Crystals that contain oxygen: minimum direct gaps

In this example, 9 crystals that contain oxygen are compared. Their minimum direct gaps were calculated with PW91, using SIESTA. A different method, PBEsol, had been used to relax the crystal structures before these calculations were made. Unlike the other values, the mean atomic mass is not a calculated result. It is taken from the formula.

```
crystal           minimum direct gap (eV)  mean atomic mass (u)
Sr2ZrTiO6 (Amm2)                    3.148                  41.0
Ge3SnO8 (R-3)                       1.040                  38.7
Zr3HfO8 (Amm2)                      4.179                  48.3
ScAgGe2O6 (R-3)                     2.153                  39.4
RbKCu2O4 (Amm2)                     1.202                  39.5
BaSrHf2O6 (Amm2)                    3.908                  67.8
BaSrZr2O6 (Amm2)                    3.521                  50.3
SrCaTi2O6 (P4mm)                    2.480                  31.9
ZrO2 (P4_2/nmc)                     4.098                  41.1
```

The smallest minimum direct gap in this set, 1.040 eV, belongs to Ge3SnO8, and the largest minimum direct gap, 4.179 eV, belongs to Zr3HfO8. In general, the minimum direct gap tends to be larger where the mean atomic mass is higher. This is a tendency, not a strict rule.

Not all crystals follow the trend, as RbKCu2O4 and SrCaTi2O6 show. The mean atomic mass is higher for RbKCu2O4 (39.5 u versus 31.9 u), but the minimum direct gap of RbKCu2O4, 1.202 eV, is smaller than that of SrCaTi2O6, 2.480 eV. A further exception is found for BaSrHf2O6 and Zr3HfO8. The higher mean atomic mass is held by BaSrHf2O6 (67.8 u against 48.3 u), yet its minimum direct gap is smaller: 3.908 eV compared with 4.179 eV for Zr3HfO8. The 4 crystals that contain zirconium have a mean minimum direct gap of 3.736 eV. For the others, a mean of 2.157 eV is found.